We calculated electron affinity, surface energy and ionisation energy for 14 films that contain ruthenium with PBEsol, using VASP. The table gives the results.

```
crystal         crystal structure    film  electron affinity (eV)  surface energy (J/m²)  ionisation energy (eV)
TiRuO4(110)                I4_1md   4.6 Å                     6.1                    1.3                   6.178
RuP2(010)                    Pnnm  11.7 Å                     5.0                    1.9                   5.455
RuWO4(100)                P-42_1m   4.8 Å                     5.0                    1.5                   5.141
RuP4(001)                     P-1  18.6 Å                     4.7                    1.7                   5.084
RuAs2(010)                   Pnnm  15.4 Å                     4.8                    1.6                   5.021
RuSe2(001)                   Pa-3   6.0 Å                     4.4                    1.2                   4.879
RuS2(110)                    Pa-3   7.9 Å                     4.7                    2.1                   4.850
RuTe2(001)                   Pa-3   9.6 Å                     4.4                    1.0                   4.829
RuSbTe(001)                P2_1/c   6.1 Å                     4.7                    0.9                   4.679
RuTeSe(010)                Pmn2_1  18.5 Å                     4.6                    1.2                   4.631
BaRu2As2(101)              I4/mmm   3.9 Å                     4.3                    1.4                   4.323
TiRuTe(110)          half-Heusler   8.6 Å                     3.8                    1.5                   4.102
Sr2HfRuO6(100)               I4/m   5.6 Å                     4.0                    1.3                   4.030
HfTiRuN3(010)                Imm2   8.3 Å                     3.6                    1.4                   3.690
```

In most cases, the ionisation energy increases as the electron affinity does. An exception: the electron affinity of RuSbTe(001) is larger than that of RuSe2(001) (4.7 eV against 4.4 eV), whereas its ionisation energy is lower (4.679 eV against 4.879 eV). The mean electron affinity is 5.0 eV for the 3 crystals that contain oxygen and 4.5 eV for the remainder. The electron affinity is largest for TiRuO4(110), at 6.1 eV, and smallest for HfTiRuN3(010), at 3.6 eV.